## Table of density, volume per atom and net spin moment per atom for crystals of space group Cmmm

The table lists the density, volume per atom and net spin moment per atom of 8 crystals of space group Cmmm, calculated with PBEsol in VASP 6.6.1. The mean atomic mass is not a calculated result. It follows directly from the formula.

| crystal | mean atomic mass (u) | density (g/cm³) | volume per atom (Å³) | net moment per atom (μB) |
|---|---|---|---|---|
| InCuF4 | 42.4 | 5.2 | 13.659 | 0.03 |
| NbV2RuO8 | 35.3 | 5.7 | 10.214 | 0.04 |
| La4CuPtO8 | 67.3 | 7.8 | 14.329 | 0.02 |
| Ta2NiO6 | 57.4 | 8.5 | 11.206 | 0.22 |
| VW3O8 | 60.9 | 9.4 | 10.728 | 0.06 |
| Mn2FePd3 | 80.8 | 9.7 | 13.891 | 1.94 |
| CoAg | 83.4 | 10.0 | 13.863 | 0.84 |
| CoRu7 | 95.8 | 11.8 | 13.481 | 0.66 |

Compared pair by pair, the crystal whose density is higher usually has the larger net spin moment per atom too. CoRu7 and Mn2FePd3 run counter to this tendency. The density of CoRu7 (11.8 g/cm³) exceeds that of Mn2FePd3 (9.7 g/cm³), whereas the net spin moment per atom of CoRu7 (0.66 μB) is smaller than that of Mn2FePd3 (1.94 μB). The net spin moment per atom ranges from 0.02 μB for La4CuPtO8 to 1.94 μB for Mn2FePd3.